Calculations with PBEsol in the unnamed plane-wave code give the density of states near the Fermi level and change in volume per atom shown here. The set holds 7 point defects in crystals that contain tin.

| crystal | crystal structure | defect | DOS within 0.4 eV of the Fermi level (states/eV per atom) | change in volume (%) |
|---|---|---|---|---|
| NiCu2SnSe4 | I-4 | Bi-doped, cell of 32 atoms | 0.611 | 0.912 |
| Mo3Sn | Pm-3n | Al-doped, cell of 32 atoms | 0.561 | -0.978 |
| GeSn | C2/m | 10% Si, +4.5% biaxial strain in the (010) plane | 0.419 | -1.388 |
| CuAg2Pd3Sn2 | Pmm2 | 25% As | 0.409 | -1.251 |
| AuSn | NiAs type | Fe-doped, cell of 32 atoms | 0.394 | -1.867 |
| Au5Sn | R32 | 12.5% Rh | 0.345 | -0.961 |
| CuAuSn2 | P-6m2 | Bi-doped, cell of 32 atoms | 0.332 | 0.895 |

Compare density of states near the Fermi level with change in volume per atom. No clear pattern emerges in this table. Split the table in two. The 3 crystals that contain copper average 0.185 % in change in volume per atom, the others -1.298 %. Of all the crystals here, Bi-doped NiCu2SnSe4 has the largest change in volume per atom. Its value is 0.912 %. The smallest change in volume per atom is that of Fe-doped AuSn, -1.867 %.